The table below lists the change in volume per atom and distance to the site's neighbours of 7 hafnium-doped crystals that contain selenium, calculated with PET-OMat-S+D3(BJ) in UPET.

```
crystal	crystal structure	defect	change in volume (%)	mean distance to neighbours (Å)
InSe	R3m	Hf-doped, cell of 28 atoms	-0.81	2.60
InBi3Se6	Cm	Hf-doped, cell of 30 atoms	-0.68	2.71
Sn3Se4S2	P3m1	Hf-doped, cell of 36 atoms	-0.11	2.68
ZrTiSeS3	P3m1	Hf-doped, cell of 24 atoms	-0.07	2.52
ZrSe2	CdI2 type	Hf-doped, cell of 27 atoms	-0.05	2.67
ZrSnSe3S	Cm	Hf-doped, cell of 36 atoms	-0.02	2.63
PtSn2Se6	P-3m1	Hf-doped, cell of 36 atoms	0.01	2.68
```

In the table, Hf-doped PtSn2Se6 has the largest change in volume per atom and Hf-doped InSe the smallest, with values of 0.01 % and −0.81 % respectively. Within this set of crystals, the change in volume per atom and the distance to the site's neighbours vary without any clear connection between them. Splitting the table into the 3 crystals that contain tin and those that do not, we find mean values of the change in volume per atom of −0.04 % and −0.40 % respectively.